Calculated band gaps of crystals that contain germanium

For 7 crystals that contain germanium, the band gaps given in the table were obtained from LDA calculations performed with ABINIT. Prior to these calculations, all structures were relaxed with PBE. The mean atomic mass is not a calculated result but follows directly from the chemical formula.

```
crystal      structure  band gap (eV)  mean atomic mass (u)
SiGeN2O             Cm            3.2                    29
ZrHfTiGeO8         I-4            3.1                    43
MgGeO3            C2/c            2.4                    29
GeSiC2          P6_3mc            2.3                    31
ZrTiGe2O6        Fm-3m            1.6                    38
Ti3Pt3SiGe2     C222_1            0.8                   100
Si5Ge3            Cmm2            0.4                    45
```

In general, a higher mean atomic mass goes along with a smaller band gap in this set. For ZrHfTiGeO8 and GeSiC2 the tendency does not hold. With 43 u, the mean atomic mass of ZrHfTiGeO8 is higher than the 31 u of GeSiC2, yet its band gap, 3.1 eV, is larger than 2.3 eV. For the 4 crystals that contain oxygen, the mean band gap amounts to 2.6 eV, whereas the other crystals have a mean of 1.2 eV. The largest band gap in the table is found for SiGeN2O, at 3.2 eV, and the smallest for Si5Ge3, at 0.4 eV.